For 17 crystals of space group Amm2, the following table gives the density, density of states near the Fermi level and mean nearest-neighbour distance as calculated with r2SCAN in the unnamed plane-wave code. The mean atomic mass is not a result of the calculations. It follows directly from the formula.

```
crystal	density (g/cm³)	mean atomic mass (u)	DOS within 0.2 eV of the Fermi level (states/eV per atom)	mean nearest-neighbour distance (Å)
Ta2WCN2	15.177	97.6	0.044	2.21
Ta2WMoC4	13.104	86.2	0.600	2.20
Ni2CuAu3Sn2	12.499	126.2	0.451	2.59
Ta2VN3	12.482	75.8	0.070	2.16
ZrHf3CN3	11.827	85.1	0.254	2.26
Hf2TiNbN2	10.290	87.6	0.405	2.13
TaNbVN3	10.043	61.1	0.109	2.16
ZrHf2TiN2	9.809	87.3	0.411	2.17
Ti3W3Si4	9.229	80.7	0.593	2.47
CaGeSnPb5O2	8.668	129.9	0.191	2.54
ScZrGa2Ge2	6.514	70.1	0.366	2.79
Al3NiCuRu	6.462	50.7	0.497	2.45
HfTiSi4	6.168	56.4	0.207	2.52
Al2In2As3N	4.982	65.3	0.100	2.27
TiAl4Mo	4.559	42.0	0.564	2.67
ZrTiSi4	4.496	41.9	0.209	2.53
Mg6AgSb	3.565	46.9	0.301	2.93
```

Looking down the density column, the largest value belongs to Ta2WCN2 (15.177 g/cm³) and the smallest to Mg6AgSb (3.565 g/cm³). On the whole, crystals with a higher density also have a higher mean atomic mass, though not every pair follows this. Not every crystal fits, though. Ta2VN3 has a higher density than CaGeSnPb5O2 (12.482 g/cm³ against 8.668 g/cm³), yet a lower mean atomic mass (75.8 u against 129.9 u). The heavier atoms of CaGeSnPb5O2 would suggest a higher density, yet it is less dense than Ta2VN3. The explanation lies in the volume per atom: 24.9 Å³ for CaGeSnPb5O2 and 10.1 Å³ for Ta2VN3. As density is mean atomic mass over volume per atom, the larger volume decides the outcome. Taking the 3 crystals that contain carbon on their own, their density averages 13.369 g/cm³. For the remaining crystals the mean is 7.840 g/cm³. Ni2CuAu3Sn2 and Ta2VN3 are almost twins in density (12.499 g/cm³ and 12.482 g/cm³) but not in mean atomic mass, where they reach 126.2 u and 75.8 u.